The table below lists the density, lattice parameter a and formation energy of 14 crystals of space group Pmc2_1 that contain arsenic, all calculated with PBEsol in VASP.

| crystal | density (g/cm³) | a (Å) | formation energy (eV/atom) |
|---|---|---|---|
| AgSbAsI | 6.6 | 3.55 | 0.18 |
| In2AsN | 6.3 | 3.89 | 0.01 |
| CuAgAs2S2 | 5.1 | 3.83 | -0.11 |
| GaInSbAs | 5.6 | 4.28 | -0.12 |
| CrFeAs2 | 8.0 | 3.23 | -0.25 |
| GaInAsP | 5.0 | 4.07 | -0.26 |
| MnCrAs2 | 7.7 | 3.25 | -0.26 |
| Ga2AsP | 4.8 | 3.91 | -0.35 |
| GaAlAs2 | 4.5 | 4.00 | -0.36 |
| GaNi2As | 8.3 | 3.52 | -0.38 |
| AlGaAsP | 3.9 | 3.93 | -0.42 |
| AlNi2As | 7.0 | 3.56 | -0.44 |
| AlGaAsN | 4.8 | 3.58 | -0.50 |
| ZrAsP | 6.2 | 3.58 | -0.98 |

The largest lattice parameter a in the table is that of GaInSbAs, at 4.28 Å. At the other end stands CrFeAs2, with 3.23 Å. If we order the crystals by lattice parameter a, the density mostly falls along the list. Check GaInSbAs and Ga2AsP for yourself. GaInSbAs has the larger lattice parameter a (4.28 Å, against 3.91 Å for Ga2AsP), yet its density (5.6 g/cm³) is higher than that of Ga2AsP (4.8 g/cm³). Averaged over the 3 crystals that contain indium, the lattice parameter a is 4.08 Å, against 3.63 Å for the remaining crystals. The lattice parameter a is 3.55 Å for AgSbAsI and 3.58 Å for AlGaAsN, nearly the same. The density, however, is 6.6 g/cm³ for the first and 4.8 g/cm³ for the second.